Using UPET with PET-MAD-S 1.6+D3(BJ), the surface energy and mean nearest-neighbour distance were calculated for 10 films that contain silicon, and the table below presents them side by side.

```
crystal            crystal structure    film  surface energy (J/m²)  mean nearest-neighbour distance (Å)
Si2GeN4(010)                  P2_1/m   7.4 Å                  2.961                                 1.70
Zn3Si2GeN6(10-10)               P31m   4.7 Å                  1.813                                 1.76
Cu2SiS3(100)                  Cmc2_1   5.4 Å                  0.488                                 2.15
SrSi2(001)                    P4_332   4.9 Å                  0.987                                 2.62
ZnSiN2(11-20)                    R3m   9.2 Å                  1.456                                 1.75
RuSi(001)                      P2_13   7.0 Å                  2.762                                 2.42
SiGeO4(010)                     Cmmm  12.3 Å                  1.465                                 1.79
MgSiN2(010)                   Pna2_1   9.7 Å                  2.378                                 1.78
Ru2SiGe(100)                    P2_1   9.5 Å                  2.410                                 2.44
TiPtSi(001)                     Pnma  11.0 Å                  2.844                                 2.46
```

The mean nearest-neighbour distance ranges from 1.70 Å for Si2GeN4(010) up to 2.62 Å for SrSi2(001), so these two crystals mark the smallest and the largest mean nearest-neighbour distance in the table. In this table, the surface energy and the mean nearest-neighbour distance show no clear relation to each other.